# Surface energy and mean nearest-neighbour distance for a set of films that contain zinc

The table lists surface energy and mean nearest-neighbour distance for 7 films that contain zinc, calculated with CHGNet 0.3.0+D3(BJ) in the chgnet package.

```
crystal,crystal structure,film,surface energy (J/m²),mean nearest-neighbour distance (Å)
CdZnS2(11-20),P3m1,8.0 Å,0.4,2.349
ZnSe(110),zinc blende,11.9 Å,0.5,2.428
Zn2SeS(11-20),R3m,5.9 Å,0.6,2.325
NaZnF3(001),Pnma,10.8 Å,0.6,2.074
MgZnO2(11-20),R-3m,7.6 Å,2.0,2.042
MgZn2CdO4(010),Amm2,12.0 Å,2.0,1.969
MgZnTe2(11-20),R3m,8.8 Å,0.3,2.634
```

The 3 crystals that contain magnesium have a mean surface energy of 1.4 J/m². For the others the mean is 0.5 J/m². Where the surface energy is higher, the mean nearest-neighbour distance is usually smaller. The tendency does not hold for ZnSe(110) compared with CdZnS2(11-20). With surface energy values of 0.5 J/m² and 0.4 J/m², their mean nearest-neighbour distances are 2.428 Å and 2.349 Å, so the mean nearest-neighbour distance of ZnSe(110) is larger.